This table reports calculated band gap, density and volume per atom for 8 crystals of space group I4_1/amd that contain oxygen. The calculations used PBEsol in the unnamed plane-wave code. The mean atomic mass is not a result of the calculations but follows directly from the chemical formula.

| crystal | band gap (eV) | density (g/cm³) | volume per atom (Å³) | mean atomic mass (u) |
|---|---|---|---|---|
| LaVO4 | 3.0 | 4.7 | 14.93 | 42.31 |
| YVO4 | 2.9 | 4.3 | 13.14 | 33.97 |
| TaInO4 | 2.7 | 8.2 | 12.18 | 59.96 |
| ScVO4 | 2.6 | 3.8 | 11.60 | 26.65 |
| MgCr2O4 | 1.4 | 4.5 | 10.17 | 27.47 |
| ZnCu2O4 | 0.3 | 5.6 | 10.91 | 36.64 |
| Cu3O4 | 0.0 | 5.9 | 10.25 | 36.38 |
| MgV2O4 | 0.0 | 4.4 | 10.30 | 27.17 |

For the majority of entries, a larger band gap is accompanied by a larger volume per atom. The tendency does not hold for MgCr2O4 relative to MgV2O4: with 1.4 eV against 0.0 eV, MgCr2O4 has the larger band gap, but its volume per atom of 10.17 Å³ is smaller than that of MgV2O4, 10.30 Å³. With PBEsol, calculated band gaps generally fall below the measured values.